# Outward shift of the neighbours, density of states near the Fermi level and defect formation energy of aluminium vacancies

Calculated values of outward shift of the neighbours, density of states near the Fermi level and defect formation energy for 6 aluminium vacancies follow. All runs used r2SCAN in the unnamed code.

```
crystal   crystal structure                                                      defect  mean outward shift of neighbours (Å)  DOS within 0.4 eV of the Fermi level (states/eV per atom)  defect formation energy (eV)
AlCu                   C2/m        Al vacancy (next to 6 Al and 6 Cu), cell of 29 atoms                                 −0.05                                                      0.226                           0.7
Ti3Al8W                Amm2   Al vacancy (next to 8 Al, 2 Ti and 2 W), cell of 35 atoms                                 −0.02                                                      0.459                           1.5
AlNi                   R-3m                                Al vacancy, cell of 31 atoms                                 −0.03                                                      0.521                           1.3
Hf6Al2CN               C2/m                                Al vacancy, cell of 29 atoms                                 −0.02                                                      0.548                           3.1
TiTaAl2                C2/m  Al vacancy (next to 4 Al, 5 Ta and 3 Ti), cell of 35 atoms                                 −0.01                                                      0.601                           3.1
Ti4Al5Ag             P4/mmm                  Al vacancy (site 1 of 3), cell of 39 atoms                                 −0.01                                                      0.663                           3.0
```

Where the defect formation energy is higher, the outward shift of the neighbours is mostly larger as well. The Al vacancy in Hf6Al2CN runs against this: its defect formation energy is higher than that of the Al vacancy in Ti4Al5Ag (3.1 eV against 3.0 eV), but its outward shift of the neighbours is smaller (−0.02 Å against −0.01 Å). All defects are neutral. Their energies refer to exchange of atoms with the pure elements.